Calculated with r2SCAN in VASP 6.6.1, the density and volume per atom of 12 crystals that contain phosphorus are collected in the table below. The mean atomic mass is not a calculated result but follows from the formula.

| crystal | density (g/cm³) | volume per atom (Å³) | mean atomic mass (u) |
|---|---|---|---|
| Na3P (ReO3 type) | 1.0 | 41.1 | 25 |
| Mg2Cu2AsP (P-6m2) | 4.8 | 16.2 | 47 |
| Al5Sb2P3 (Cm) | 3.3 | 23.7 | 47 |
| BaMg2P2 (P-3m1) | 3.3 | 25.2 | 50 |
| GaIn4BP6 (Cm) | 4.5 | 22.1 | 60 |
| Mg2PbP2 (P-4m2) | 4.8 | 22.0 | 64 |
| Ba3P4 (Fdd2) | 4.2 | 30.3 | 77 |
| Ta2NbPC2 (Pm) | 10.1 | 13.9 | 85 |
| In5Sb2P3 (R3m) | 5.2 | 29.4 | 91 |
| Ta2WMoP4 (Pmm2) | 10.5 | 15.1 | 96 |
| Hf2PC (R3m) | 8.6 | 19.3 | 100 |
| BiP (zinc blende) | 5.9 | 33.9 | 120 |

Taken over the whole table, a higher mean atomic mass is mostly found together with a higher density. An exception is Mg2Cu2AsP against Ba3P4: Mg2Cu2AsP has the higher density of the two (4.8 g/cm³ against 4.2 g/cm³), yet its mean atomic mass of 47 u is lower than that of Ba3P4 (77 u). Compared with Mg2Cu2AsP, Ba3P4 has heavier atoms but a lower density, since they take up more room (30.3 Å³ against 16.2 Å³ per atom). A further case runs counter to this pattern. Of the two, Ta2NbPC2 has the higher density (10.1 g/cm³, against 5.9 g/cm³ for BiP), and still its mean atomic mass is lower, with 85 u compared with 120 u. For BiP, the volume per atom is 33.9 Å³, while for Ta2NbPC2 it is 13.9 Å³. That difference makes BiP the less dense of the two despite its heavier atoms. Of all entries, Ta2WMoP4 shows the highest density and Na3P the lowest, with 10.5 g/cm³ and 1.0 g/cm³ respectively. These results do not show whether each crystal can be made. Some are known only on paper.